**Iron-doped crystals: substitution energy and density of states near the Fermi level**

This table holds substitution energy and density of states near the Fermi level for 11 iron-doped crystals. The values come from PBEsol calculations run in the unnamed code.

| crystal | crystal structure | defect | substitution energy (eV) | DOS within 0.4 eV of the Fermi level (states/eV per atom) |
|---|---|---|---|---|
| MnPdGe | P-62m | Fe-doped, cell of 27 atoms | 0.3 | 0.48 |
| MnAlCo2 | Heusler | Fe-doped, cell of 32 atoms | 0.0 | 0.62 |
| MgRh6As4 | P-6m2 | Fe-doped, cell of 33 atoms | 0.7 | 0.49 |
| InTe | rock salt | Fe-doped, cell of 32 atoms | 1.2 | 0.46 |
| Cu3Pt | Cu3Au type | Fe-doped, cell of 32 atoms | 1.3 | 0.50 |
| PdPt3Si4 | Pm | Fe-doped, cell of 32 atoms | 0.1 | 0.26 |
| ThIr3B2 | P6/mmm | Fe-doped, cell of 36 atoms | 0.6 | 0.43 |
| CoSn2 | I4/mcm | Fe-doped, cell of 24 atoms | 0.3 | 0.62 |
| Ta2Si | I4/mcm | Fe-doped, cell of 24 atoms | 0.6 | 0.59 |
| Co2NiIrSi4 | Pm | Fe-doped, cell of 32 atoms | 0.2 | 0.42 |
| Al4CoCu2Ir | Cmm2 | Fe-doped, cell of 32 atoms | 0.8 | 0.24 |

In this table, the substitution energy and the density of states near the Fermi level are not related in any clear way. The highest substitution energy in the table belongs to Fe-doped Cu3Pt, at 1.3 eV. At the other end is Fe-doped MnAlCo2, with 0.0 eV.